# Table of density, formation energy and mean nearest-neighbour distance for crystals of space group P6_3/mcm

We computed the density, formation energy and mean nearest-neighbour distance of 18 crystals of space group P6_3/mcm with PBEsol in GPAW 26.7.0. The values are listed below. The mean atomic mass is given for reference. It depends only on the formula and was not computed.

| crystal | density (g/cm³) | formation energy (eV/atom) | mean atomic mass (u) | mean nearest-neighbour distance (Å) |
|---|---|---|---|---|
| Zr5ZnPb3 | 9.9 | -0.4349 | 127 | 2.85 |
| Ti2Nb3Si3 | 6.2 | -0.7348 | 57 | 2.58 |
| Zr5Sb4 | 8.1 | -0.7810 | 105 | 2.88 |
| Ti5Ge3 | 6.1 | -0.7671 | 57 | 2.57 |
| Zr5AlSn3 | 7.4 | -0.6828 | 93 | 2.85 |
| Nb3W2Si3 | 9.9 | -0.4938 | 91 | 2.57 |
| Y5Bi3 | 8.0 | -0.8287 | 134 | 3.10 |
| Hf5GaSn3 | 12.0 | -0.5643 | 146 | 2.82 |
| Hf3W2Si3 | 12.6 | -0.6692 | 123 | 2.64 |
| Ti3W2Si3 | 8.3 | -0.6304 | 74 | 2.53 |
| CuAu2Sn3 | 10.6 | -0.1573 | 136 | 2.69 |
| Ta5C6 | 12.6 | -0.1995 | 89 | 2.19 |
| Nb5P6 | 6.0 | -0.7516 | 59 | 2.48 |
| Sc5Sn3 | 5.3 | -0.7597 | 73 | 2.90 |
| Ta5As6 | 11.3 | -0.2417 | 123 | 2.58 |
| La5Sb3 | 7.0 | -1.0256 | 132 | 3.22 |
| Zr5GaSn3 | 7.9 | -0.7531 | 98 | 2.84 |
| Zr3W2Si3 | 9.0 | -0.7105 | 91 | 2.66 |

Consider Ti3W2Si3 8.3 g/cm³, Zr3W2Si3 9.0 g/cm³, Hf3W2Si3 12.6 g/cm³. Here one element is exchanged for the one below it in the same group, and each exchange raises the density. Looking down the table, one sees that the formation energy mostly follows the density: crystals with a higher density usually have a higher formation energy. Zr5Sb4 is an exception to this trend: its density is higher than that of Ti2Nb3Si3 (8.1 g/cm³ against 6.2 g/cm³), yet its formation energy is lower (-0.7810 eV/atom against -0.7348 eV/atom). Here, too, the tendency does not hold for Y5Bi3 compared with Nb5P6. With 8.0 g/cm³, Y5Bi3 has the higher density of the two (against 6.0 g/cm³ for Nb5P6), but its formation energy, -0.8287 eV/atom, is lower than that of Nb5P6, -0.7516 eV/atom. The 3 crystals that contain titanium have a mean density of 6.9 g/cm³, compared with 9.2 g/cm³ for the remaining crystals.